Calculated minimum optical phonon frequency, longitudinal speed of sound, shear modulus and Debye temperature of crystals of three elements

The table below lists the minimum optical phonon frequency, longitudinal speed of sound, shear modulus and Debye temperature of 10 crystals of three elements. All values were calculated with PET-OMat-S in UPET.

```
crystal     structure  min. optical phonon at Γ (cm⁻¹)  longitudinal speed of sound (km/s)  shear modulus (GPa)  elastic Debye temperature (K)
TiTaC2         P4/mmm                           234.56                                 7.4               187.07                          653.8
Fe2NiPt          Cmmm                           113.35                                 5.1                96.25                          403.4
Co2PtIr          C2/m                           110.94                                 4.6               115.88                          377.7
CoNi2Pd          Pmm2                           107.42                                 5.3                69.26                          388.5
ScIn5N6          P31m                            94.72                                 5.6                53.97                          392.8
Mn3FeNi4       P4/mmm                            88.46                                 5.3                55.53                          387.2
Ti3CrC2      P6_3/mmc                            56.30                                 8.2                95.71                          632.7
Pd3Ru2Si10     I4/mmm                            29.80                                 5.2                11.64                          194.8
In2Ag3Sn2        C2/m                            20.36                                 2.9                15.66                          163.3
GeTeO4           Cmmm                          -109.19                                 6.6                74.17                          508.8
```

Crystals with a higher Debye temperature mostly have a higher longitudinal speed of sound as well, though this is a tendency and not a strict rule. Fe2NiPt and Mn3FeNi4 go against this trend. Fe2NiPt has the higher Debye temperature of the two (403.4 K against 387.2 K), yet its longitudinal speed of sound (5.1 km/s) is lower than that of Mn3FeNi4 (5.3 km/s). The longitudinal speed of sound is highest for Ti3CrC2 (8.2 km/s) and lowest for In2Ag3Sn2 (2.9 km/s).

When a negative frequency appears in the phonon table, it should not be taken literally. It marks an imaginary frequency, and that in turn means the structure is not stable as it stands.